The formation energy, volume per atom and density of 15 crystals that contain calcium were computed with PBE+D3(BJ). CP2K was used for all runs, and the table shows the results.

\begin{tabular}{lrrr}
\hline
crystal & formation energy (eV/atom) & volume per atom (Å³) & density (g/cm³) \\
\hline
CaMg (Imma) & -0.006 & 31.377 & 1.70 \\
CaSi (rock salt) & 0.211 & 26.827 & 2.11 \\
CaSi (Cmcm) & -0.591 & 22.782 & 2.48 \\
CaS3 (Pmm2) & -1.017 & 20.844 & 2.71 \\
Ca12SiGe3O4 (Pmm2) & -1.599 & 20.890 & 3.14 \\
CaO3 (Pmm2) & -1.002 & 10.989 & 3.33 \\
Ca4PI5 (I4/mmm) & -1.743 & 38.814 & 3.53 \\
CaIn2Si2 (P4mm) & 0.107 & 27.359 & 3.96 \\
Ca2TeSe (P4/nmm) & -1.913 & 28.430 & 4.19 \\
CaSn (Cmcm) & -0.704 & 29.685 & 4.44 \\
CaCdGe (P-62m) & -0.545 & 22.673 & 5.50 \\
CaTe3 (P4/mmm) & -0.780 & 31.778 & 5.52 \\
CaCdSb (P-62m) & -0.560 & 27.090 & 5.60 \\
CaCdSn (P-62m) & -0.543 & 26.149 & 5.74 \\
Ba2CaPbO (P4/mmm) & -1.447 & 30.360 & 5.88 \\
\hline
\end{tabular}

No clear link between the density and the formation energy appears in these results. The formation energy ranges from -1.913 eV/atom for Ca2TeSe to 0.211 eV/atom for CaSi (rock salt). The 3 crystals that contain oxygen have a mean formation energy of -1.349 eV/atom. The others have a mean of -0.674 eV/atom.